# Films with (10-10) faces and their calculated electron affinity, ionisation energy and minimum direct gap

Below are the electron affinity, ionisation energy and minimum direct gap of 12 films with (10-10) faces. All values were calculated at the PBE0@PBE level with GPAW 26.7.0. Structural relaxation was carried out separately, with PBE, prior to these calculations.

```json
[
  {"crystal": "CdS(10-10)", "crystal structure": "wurtzite", "film": "10.9 Å", "electron affinity (eV)": 3.96, "ionisation energy (eV)": 6.99, "minimum direct gap (eV)": 3.032},
  {"crystal": "CdTe(10-10)", "crystal structure": "wurtzite", "film": "16.1 Å", "electron affinity (eV)": 3.74, "ionisation energy (eV)": 6.12, "minimum direct gap (eV)": 2.385},
  {"crystal": "GaN(10-10)", "crystal structure": "wurtzite", "film": "11.2 Å", "electron affinity (eV)": 3.59, "ionisation energy (eV)": 6.89, "minimum direct gap (eV)": 3.304},
  {"crystal": "GaAs(10-10)", "crystal structure": "wurtzite", "film": "7.0 Å", "electron affinity (eV)": 3.29, "ionisation energy (eV)": 5.72, "minimum direct gap (eV)": 2.465},
  {"crystal": "AlP(10-10)", "crystal structure": "wurtzite", "film": "16.8 Å", "electron affinity (eV)": 3.27, "ionisation energy (eV)": 6.49, "minimum direct gap (eV)": 3.362},
  {"crystal": "GaP(10-10)", "crystal structure": "wurtzite", "film": "13.5 Å", "electron affinity (eV)": 3.26, "ionisation energy (eV)": 6.01, "minimum direct gap (eV)": 2.903},
  {"crystal": "ZnS(10-10)", "crystal structure": "wurtzite", "film": "10.0 Å", "electron affinity (eV)": 3.14, "ionisation energy (eV)": 7.23, "minimum direct gap (eV)": 4.092},
  {"crystal": "SiGe(10-10)", "crystal structure": "wurtzite", "film": "10.3 Å, H-capped", "electron affinity (eV)": 3.03, "ionisation energy (eV)": 5.10, "minimum direct gap (eV)": 2.072},
  {"crystal": "MgZnSe2(10-10)", "crystal structure": "P6_3mc", "film": "3.6 Å", "electron affinity (eV)": 2.86, "ionisation energy (eV)": 7.07, "minimum direct gap (eV)": 4.206},
  {"crystal": "MgTe(10-10)", "crystal structure": "P6_3mc", "film": "4.0 Å", "electron affinity (eV)": 2.44, "ionisation energy (eV)": 6.71, "minimum direct gap (eV)": 4.315},
  {"crystal": "Rb2SnF6(10-10)", "crystal structure": "P-3m1", "film": "21.4 Å", "electron affinity (eV)": 1.50, "ionisation energy (eV)": 9.70, "minimum direct gap (eV)": 8.235},
  {"crystal": "C(10-10)", "crystal structure": "P6_3/mmc", "film": "17.4 Å, H-capped", "electron affinity (eV)": 0.50, "ionisation energy (eV)": 3.73, "minimum direct gap (eV)": 3.224}
]
```

SiGe(10-10) shows the smallest minimum direct gap (2.072 eV), and Rb2SnF6(10-10) the largest (8.235 eV). The ionisation energy and the minimum direct gap broadly rise together. Crystals with a higher ionisation energy mostly also have a larger minimum direct gap. One departure from the trend: CdTe(10-10) has a higher ionisation energy than C(10-10) (6.12 eV versus 3.73 eV), while its minimum direct gap is smaller (2.385 eV versus 3.224 eV).